### Point defects in crystals that contain ruthenium: calculated distance to the site's neighbours and change in volume per atom

Listed below are 18 point defects in crystals that contain ruthenium together with their distance to the site's neighbours and change in volume per atom, as calculated with PBE using CP2K 2026.2.

```
crystal     crystal structure                      defect  mean distance to neighbours (Å)  change in volume (%)
RuO2                 P4_2/mnm   W-doped, cell of 24 atoms                            1.937                   1.2
TiRuO4                P-42_1m                     12.5% N                            2.082                   2.3
BaRu2As2               I4/mmm                      10% Si                            2.353                  -0.6
Ru2Si3                  P-4c2                    12.5% Co                            2.377                  -1.7
NiRuSi2                Pmn2_1                      25% Al                            2.535                   2.1
Al3CoNiRu                P3m1                      25% Pd                            2.574                   0.8
RuAs2                    Pnnm  Sn-doped, cell of 24 atoms                            2.652                   2.0
Al2Ru                    Fddd  Zn-doped, cell of 24 atoms                            2.661                   0.0
Al2RhRu                P4/mmm                      25% Au                            2.685                   1.7
Al6Cu2Ru                 Cmmm                    8.33% Pb                            2.698                   4.1
RuSi                    P2_13                      25% Re                            2.721                   0.7
CuRu3                   P-6m2                    11.1% Ag                            2.749                   1.0
ZrTiRuN3                 P3m1                     16.7% S                            2.770                  12.2
RuRe                     P3m1                      20% Pt                            2.776                   1.1
RuTe2                    Pa-3  Bi-doped, cell of 24 atoms                            2.805                   0.8
TiVRuC                  P-3m1                      25% Ir                            2.822                   0.1
IrRu5                   P-6m2                      20% Ag                            2.833                   4.8
SrNbRu2Si2               P4mm                    12.5% Bi                            2.944                   1.7
```

Within this set, the distance to the site's neighbours does not follow the change in volume per atom in any clear way. A mean change in volume per atom of 4.9 % is found for the 3 crystals that contain titanium, compared with 1.3 % for the rest. With 12.2 %, the change in volume per atom of ZrTiRuN3 with 16.7% S is the largest in the table. That of Ru2Si3 with 12.5% Co, -1.7 %, is the smallest.